We consider 17 crystals of four elements. Their mean nearest-neighbour distance and density, given in the table, are results of PET-MAD-S 1.6 calculations carried out in UPET 0.3.1. The column of mean atomic masses is derived from the formulas and not from the calculations. Whether each of these crystals can be made is not settled by calculations of this kind. Some of them exist only on paper.

```
crystal	mean nearest-neighbour distance (Å)	density (g/cm³)	mean atomic mass (u)
ZrTiPb2O6 (R3m)	2.053	8.0	65
Zr3Hf3CN5 (P31m)	2.276	10.3	74
ScHfW2Mo2 (Imm2)	2.829	11.9	131
AgRu5WMo (Amm2)	2.665	13.0	112
AlIn3As3N (P3m1)	2.355	5.4	76
HfTi2MoC4 (P2/m)	2.181	8.1	52
Al5GaIn2As8 (I-4m2)	2.488	4.4	65
SrSe2C2N2 (C2/c)	1.563	3.4	43
AlGaB2As4 (P-42m)	2.221	4.8	52
GaIn3Sb3P (R3m)	2.594	5.4	101
Mg2TiSiO6 (R3)	1.854	3.9	22
ScAl2InN4 (P1)	1.941	4.5	34
Si4Ge4SnC (R3m)	2.323	4.3	53
HfWH2O6 (R-3)	1.560	8.5	46
Li2WSiO6 (P4/m)	1.908	5.7	32
InCuNF (P3m1)	2.013	5.8	53
Cd2GeSnAs4 (I-4)	2.525	5.5	89
```

In most cases, the crystals whose mean nearest-neighbour distance is larger are also those whose mean atomic mass is higher. One exception is Li2WSiO6. Its mean nearest-neighbour distance of 1.908 Å exceeds the 1.560 Å of HfWH2O6, while its mean atomic mass, at 32 u, is lower than that of HfWH2O6, at 46 u. The mean nearest-neighbour distance is largest for ScHfW2Mo2, which reaches 2.829 Å, and smallest for HfWH2O6, which has 1.560 Å.